Distance to the site's neighbours and change in volume per atom of phosphorus-doped crystals that contain germanium

The table below gives the distance to the site's neighbours and change in volume per atom of 16 phosphorus-doped crystals that contain germanium. I calculated all values with PBE in VASP.

| crystal | crystal structure | defect | mean distance to neighbours (Å) | change in volume (%) |
|---|---|---|---|---|
| GeSn3O8 | Immm | P-doped, cell of 24 atoms | 2.3465 | 6.86 |
| Mg2GeO4 | P-3m1 | P-doped, cell of 28 atoms | 2.2120 | 5.76 |
| MgGe2O5 | Pc | P-doped, cell of 32 atoms | 2.4095 | 1.69 |
| Si4Ge3C | P-43m | P-doped, cell of 32 atoms | 2.2908 | 1.34 |
| Si3Ge7 | R3m | P-doped, cell of 40 atoms | 2.4619 | 0.32 |
| SiGe7 | P3m1 | P-doped, cell of 32 atoms | 2.4676 | 0.18 |
| Si3GeSnC3 | P3m1 | P-doped, cell of 32 atoms | 1.8283 | -0.02 |
| Si5Ge3 | P3m1 | P-doped, −3% biaxial strain in the (0001) plane, cell of 32 atoms | 2.3693 | -0.17 |
| Si13Ge | R3m | P-doped, cell of 42 atoms | 2.3573 | -0.61 |
| Si2GeC3 | P3m1 | P-doped, cell of 24 atoms | 1.9130 | -0.64 |
| SiGe2Sn | P3m1 | P-doped, cell of 32 atoms | 2.4277 | -0.71 |
| Si9Ge | R3m | P-doped, cell of 30 atoms | 2.3558 | -0.85 |
| Si5Ge | P2/m | P-doped, cell of 24 atoms | 2.3781 | -0.90 |
| Mg2Ge | antifluorite | P-doped, cell of 24 atoms | 2.8000 | -1.03 |
| Si4Ge2SnC3 | R3m | P-doped, cell of 30 atoms | 2.2661 | -1.07 |
| Si3GeC2 | Pm | P-doped, cell of 24 atoms | 2.2497 | -1.22 |

The distance to the site's neighbours does not follow the change in volume per atom in any evident way here.